What follows is a table of mean nearest-neighbour distance, formation energy and density for 10 crystals that contain tantalum, computed with AM05 in SIESTA 5.4.2. Unlike the other columns, the mean atomic mass follows from the formula alone.

| crystal | structure | mean nearest-neighbour distance (Å) | mean atomic mass (u) | formation energy (eV/atom) | density (g/cm³) |
|---|---|---|---|---|---|
| NaLiTaNbO6 | R3 | 1.98 | 40 | -2.619 | 5.80 |
| TaNb2VN4 | Pmm2 | 2.16 | 59 | -1.472 | 9.71 |
| Ta2V2Si7Ge | Imm2 | 2.61 | 61 | -0.495 | 7.42 |
| HfTi2TaN4 | P2/m | 2.15 | 64 | -1.872 | 10.46 |
| TaNb3N4 | C2 | 2.20 | 64 | -1.439 | 10.03 |
| TaNbN2 | P-6m2 | 2.21 | 75 | -1.496 | 11.79 |
| TaNbN2 | Amm2 | 2.19 | 75 | -1.411 | 11.96 |
| TiTa2Co9 | Cmmm | 2.50 | 78 | -0.292 | 11.53 |
| TiTaSi | Pnma | 2.56 | 86 | -0.662 | 8.95 |
| Ta2NbWGe8 | Pmmm | 2.73 | 102 | -0.226 | 10.76 |

Crystals with a higher formation energy mostly have a larger mean nearest-neighbour distance as well, though not in every case. An exception shows up with TaNbN2 (Amm2), whose formation energy of -1.411 eV/atom is higher than that of TaNbN2 (P-6m2) (-1.496 eV/atom). Its mean nearest-neighbour distance, 2.19 Å, is nonetheless smaller than the 2.21 Å of TaNbN2 (P-6m2). For the 5 entries that contain nitrogen, the mean formation energy comes to -1.538 eV/atom. The remaining crystals average -0.859 eV/atom. Ta2NbWGe8 has the highest formation energy here (-0.226 eV/atom), and NaLiTaNbO6 the lowest (-2.619 eV/atom).